For 13 films that contain indium, the mean nearest-neighbour distance and surface energy were calculated with PET-OMAD-S, using UPET, and the results are collected in the following table.

| crystal | crystal structure | film | mean nearest-neighbour distance (Å) | surface energy (J/m²) |
|---|---|---|---|---|
| In2S3(10-10) | R-3c | 5.7 Å | 2.424 | 0.355 |
| InAs(10-10) | wurtzite | 14.9 Å | 2.614 | 0.466 |
| ZnIn4P4S(11-20) | R3m | 6.2 Å | 2.449 | 0.674 |
| YScInN3(110) | I4mm | 9.4 Å | 2.235 | 0.944 |
| In3Ni2(0001) | P-3m1 | 16.1 Å | 2.613 | 1.192 |
| In4Sn(010) | C2/m | 7.1 Å | 3.170 | 0.452 |
| AlIn4As3P2(100) | C2 | 9.4 Å | 2.523 | 0.828 |
| AlInSbN(11-20) | P3m1 | 7.7 Å | 2.108 | 0.189 |
| In3AsP2(100) | I-4m2 | 6.3 Å | 2.551 | 0.668 |
| GaInAs2(11-20) | P3m1 | 4.1 Å | 2.479 | 0.452 |
| Ga2In2SbAs3(010) | Cm | 6.3 Å | 2.527 | 0.514 |
| In5P3N2(100) | Imm2 | 5.8 Å | 2.276 | 0.801 |
| InPd2(100) | Pnma | 11.3 Å | 2.696 | 1.358 |

The largest mean nearest-neighbour distance in the table is found for In4Sn(010), at 3.170 Å, and the smallest mean nearest-neighbour distance for AlInSbN(11-20), at 2.108 Å. No clear relation between the surface energy and the mean nearest-neighbour distance can be seen in this table.